**Results for point defects in crystals that contain hafnium: distance to the site's neighbours and change in volume per atom**

Listed here are distance to the site's neighbours and change in volume per atom for 12 point defects in crystals that contain hafnium. The values were obtained from calculations with PET-MAD-S 1.6+D3(BJ) in UPET.

| crystal | crystal structure | defect | mean distance to neighbours (Å) | change in volume (%) |
|---|---|---|---|---|
| Hf3SeS5 | P3m1 | 20% Bi | 3.12 | 4.29 |
| HfSeS | P2/m | P-doped, cell of 24 atoms | 2.51 | -1.32 |
| Sr2HfSnO6 | I4/m | Pb-doped, cell of 40 atoms | 2.13 | 1.34 |
| ZrHf3Se4S4 | P3m1 | P-doped, cell of 36 atoms | 2.51 | -0.11 |
| Hf2PtSnS8 | P2/m | 12.5% As | 2.72 | -1.97 |
| HfS2 | CdI2 type | 8.33% N, +3% biaxial strain in the (0001) plane | 2.07 | -2.12 |
| Zr2HfTiO8 | Cmmm | 12.5% La | 2.32 | 2.61 |
| ZrHfSeS3 | P3m1 | Cl-doped, cell of 24 atoms | 2.68 | -0.87 |
| ZrHfS4 | P2/m | As-doped, +2% biaxial strain in the (100) plane, cell of 24 atoms | 2.64 | -0.57 |
| ZrHfTi2O8 | Cm | 25% Pd | 2.01 | 0.73 |
| Ba2HfPbO6 | Fm-3m | Sb-doped, cell of 40 atoms | 2.03 | -1.58 |
| HfSe2 | CdI2 type | 5.56% P | 2.51 | -0.85 |

No consistent tendency links the distance to the site's neighbours to the change in volume per atom among the listed crystals. Among the listed crystals, 4 contain oxygen. Their mean distance to the site's neighbours is 2.12 Å, compared with 2.59 Å for the rest. The largest distance to the site's neighbours in the table is found for Hf3SeS5 with 20% Bi (3.12 Å), the smallest for ZrHfTi2O8 with 25% Pd (2.01 Å).